# Oxygen vacancies: maximum shift of a host atom, defect formation energy and outward shift of the neighbours

Here we have 12 oxygen vacancies, and for each one the maximum shift of a host atom, defect formation energy and outward shift of the neighbours were calculated with MACE-MPA-0+D3(BJ), using MACE.

\begin{tabular}{lrrrrr}
\hline
crystal & crystal structure & defect & max. shift of a host atom (Å) & defect formation energy (eV) & mean outward shift of neighbours (Å) \\
\hline
ZnCdH4O4 & P2/m & O vacancy (1-fold site), cell of 29 atoms & 1.07 & 3.8 & -0.95 \\
SiO2 & C2 & O vacancy (site 2 of 5), cell of 35 atoms & 0.24 & 6.1 & -0.23 \\
Mg2Al3GaO8 & Cm & O vacancy (site 7 of 8), cell of 27 atoms & 0.30 & 4.2 & -0.20 \\
Zn2CdO3 & P3m1 & O vacancy (site 4 of 6), cell of 35 atoms & 0.55 & 3.9 & -0.18 \\
Mg3ZnO4 & Pmm2 & O vacancy (site 2 of 4), +0.75\% biaxial strain in the (010) plane, cell of 31 atoms & 0.37 & 5.6 & -0.09 \\
KBa3Ru2O9 & P6\_3/mmc & O vacancy (6-fold site), cell of 29 atoms & 0.35 & 2.9 & -0.07 \\
ScInO3 & R32 & O vacancy (site 1 of 2), cell of 39 atoms & 0.28 & 4.4 & -0.05 \\
GeSnO4 & Pmn2\_1 & O vacancy (next to 3 Sn), cell of 23 atoms & 0.15 & 4.4 & 0.00 \\
TiSi3O8 & Cmmm & O vacancy (site 1 of 3), cell of 23 atoms & 0.16 & 6.5 & 0.05 \\
ZrSO & P4/nmm & O vacancy, cell of 23 atoms & 0.07 & 5.2 & 0.06 \\
Zr3HfO8 & P-4m2 & O vacancy (site 4 of 4), cell of 47 atoms & 0.18 & 4.8 & 0.13 \\
PbTiO3 & P4mm & O vacancy (next to 1 Ti), cell of 29 atoms & 0.24 & 5.2 & 0.24 \\
\hline
\end{tabular}

Of all the crystals here, the maximum shift of a host atom is largest for the O vacancy in ZnCdH4O4 (1.07 Å) and smallest for the O vacancy in ZrSO (0.07 Å). If you sort by maximum shift of a host atom, the outward shifts of the neighbours tend to drop as you go, so a larger maximum shift of a host atom mostly goes with a smaller outward shift of the neighbours. Compare the O vacancy in KBa3Ru2O9 with the O vacancy in SiO2. The maximum shift of a host atom is larger for the O vacancy in KBa3Ru2O9 (0.35 Å against 0.24 Å), but the outward shift of the neighbours of the O vacancy in KBa3Ru2O9 is larger (-0.07 Å against -0.23 Å). If you split the table, the 3 crystals that contain zinc come to a mean maximum shift of a host atom of 0.66 Å, and the rest to 0.22 Å. All the defects are neutral, with energies taken for atoms exchanged with the pure elements.